The table lists maximum atomic spin moment and density of states near the Fermi level for 17 films with (001) faces, calculated with r2SCAN in VASP. Relaxation of the structures was done earlier, with PBEsol.

| crystal | crystal structure | film | max. spin moment of an atom (μB) | DOS within 0.2 eV of the Fermi level (states/eV per atom) |
|---|---|---|---|---|
| TiAu2(001) | – | 13 Å, Au at the surface | 0.71 | 0.767 |
| NiPd(001) | C2/m | 8.6 Å | 0.98 | 0.853 |
| CoRu(001) | – | 8 Å, Ru at the surface | 2.04 | 1.234 |
| Co2NiCu2(001) | Immm | 12.4 Å | 2.05 | 0.878 |
| Co3Ni2Pt(001) | – | 10 Å, Co at the surface | 2.12 | 0.903 |
| CoRh(001) | P2/m | 18.9 Å | 2.13 | 1.033 |
| Co2PtIr(001) | – | 9 Å, Ir at the surface | 2.15 | 0.922 |
| MnP(001) | Pnma | 8.7 Å | 2.59 | 0.664 |
| FeGe(001) | P2_13 | 4.6 Å | 2.65 | 0.649 |
| Cr5Se4O6(001) | – | 7 Å, Se at the surface | 2.79 | 0.411 |
| FeNi(001) | C2/m | 17.0 Å | 3.11 | 0.692 |
| Fe2CoNi(001) | Cmcm | 8.1 Å | 3.12 | 0.452 |
| MnCo(001) | – | 8 Å, Mn at the surface | 3.49 | 0.858 |
| Cr3Se4(001) | C2/m | 16.8 Å | 3.66 | 0.262 |
| CrSb2(001) | Pnnm | 7.8 Å | 3.74 | 0.425 |
| MnAu2(001) | I4/mmm | 17.4 Å | 4.20 | 0.337 |
| GdP(001) | – | 8 Å, Gd at the surface | 6.79 | 0.055 |

Crystals with a larger maximum atomic spin moment mostly have a lower density of states near the Fermi level, with some exceptions. Compare CoRh(001) and TiAu2(001). CoRh(001) has a larger maximum atomic spin moment (2.13 μB vs 0.71 μB), but its density of states near the Fermi level is higher: 1.033 states/eV per atom vs 0.767 states/eV per atom. The maximum atomic spin moment of GdP(001), 6.79 μB, is the largest in the table. That of TiAu2(001), 0.71 μB, is the smallest.